This table gives calculated values of the electron affinity, band gap and ionisation energy for 6 films that contain phosphorus. The calculations were carried out with r2SCAN+D3(BJ) in GPAW. All structures had first been relaxed using r2SCAN, and these calculations start from the relaxed geometries.

```
crystal         crystal structure    film  electron affinity (eV)  band gap (eV)  ionisation energy (eV)
AlGaInP3(010)                  Cm   3.9 Å                    3.58           2.36                    5.94
AlP(10-10)               wurtzite  13.4 Å                    3.82           2.09                    5.91
AlGa2As2P(010)               Imm2   7.9 Å                    4.06           1.41                    5.48
AlGaPN(11-20)                P3m1   8.7 Å                    4.09           1.10                    5.19
Al3As2P(100)                I-4m2  10.0 Å                    4.49           1.20                    5.68
BP(110)               zinc blende   6.4 Å                    5.10           0.86                    5.96
```

Crystals with a larger band gap tend to have a smaller electron affinity, although the relation is not strict. The comparison of Al3As2P(100) with AlGaPN(11-20) runs against this pattern. Although Al3As2P(100) has a larger band gap (1.20 eV versus 1.10 eV), its electron affinity of 4.49 eV is larger than that of AlGaPN(11-20) (4.09 eV). Of all the entries, AlGaInP3(010) shows the smallest electron affinity and BP(110) the largest, with values of 3.58 eV and 5.10 eV respectively.